For 7 crystals of four elements, the elastic constant C13, transverse speed of sound and elastic constant C33 below were computed with SevenNet-0 using SevenNet 0.13.0.

| crystal | structure | C13 (GPa) | transverse speed of sound (km/s) | C33 (GPa) |
|---|---|---|---|---|
| CrW2MoN4 | P-3m1 | 227.48 | 2.394 | 711.1 |
| AlTlAsP | P3m1 | 42.26 | 1.899 | 93.7 |
| Cs2BaV4O12 | P4/mmm | 25.36 | 1.996 | 53.2 |
| Ga5SbP2N2 | R3m | 45.85 | 1.775 | 89.1 |
| YPbPS | P4/mmm | 25.33 | 2.223 | 148.0 |
| Cs2Sr2BrCl5 | I4/mmm | 8.42 | 1.784 | 40.3 |
| SrHf2SnO6 | P4/mmm | 91.21 | 3.292 | 324.4 |

Crystals with a higher elastic constant C33 mostly have a higher elastic constant C13 as well. The trend fails for YPbPS against Ga5SbP2N2. With the higher elastic constant C33 (148.0 GPa against 89.1 GPa), YPbPS has the lower elastic constant C13 (25.33 GPa against 45.85 GPa). The elastic constant C13 is highest for CrW2MoN4, at 227.48 GPa, and lowest for Cs2Sr2BrCl5, at 8.42 GPa.